The table below lists the density and longitudinal speed of sound of 8 crystals that contain iron, all calculated with PET-OMat-S in UPET. Bear in mind that some of these crystals exist only on paper, and calculations of this kind cannot tell whether all of them can be made.

| crystal | density (g/cm³) | longitudinal speed of sound (km/s) |
|---|---|---|
| FeNi2TeO6 (R3) | 5.981 | 6.435 |
| MnFe2Ni3 (P2/m) | 8.312 | 5.008 |
| FeCo2Ni (R-3m) | 8.751 | 4.971 |
| Fe8Co4NiPd3 (Pmm2) | 8.915 | 4.057 |
| Fe5Co3Pd2 (P4/mmm) | 8.928 | 5.418 |
| Fe3Co5 (Pmm2) | 9.578 | 6.962 |
| FePd3 (Cu3Au type) | 10.600 | 4.684 |
| MnFeNi5Ir (Pmm2) | 10.611 | 5.318 |

If you compare the longitudinal speed of sound column with the density column, there is no clear pattern between them in this set. Of all the entries, Fe8Co4NiPd3 has the lowest longitudinal speed of sound (4.057 km/s), while Fe3Co5 has the highest (6.962 km/s).